**Calculated lattice parameter a, band gap and formation energy of crystals with the rock-salt structure**

The following table gathers calculated values of the lattice parameter a, band gap and formation energy for 7 crystals with the rock-salt structure. All of them come from vdW-DF calculations carried out in SIESTA 5.4.2.

| crystal | a (Å) | band gap (eV) | formation energy (eV/atom) |
|---|---|---|---|
| MgO | 4.306 | 4.389 | -2.9470 |
| ZnO | 4.380 | 0.963 | -1.5830 |
| ScN | 4.558 | 0.145 | -2.2179 |
| HfN | 4.593 | 0.000 | -1.8921 |
| ZrN | 4.645 | 0.000 | -1.9567 |
| FeSe | 5.346 | 0.000 | 0.1759 |
| MgSe | 5.611 | 1.926 | -1.3660 |

As a rule, crystals with a larger lattice parameter a also tend to have a higher formation energy, though the tendency is not strict. Compare ZrN with ZnO. Although ZrN has the larger lattice parameter a (4.645 Å versus 4.380 Å), its formation energy of -1.9567 eV/atom is lower than that of ZnO, which is -1.5830 eV/atom. In this set, no crystal exceeds MgSe in lattice parameter a (5.611 Å), and none falls below MgO (4.306 Å).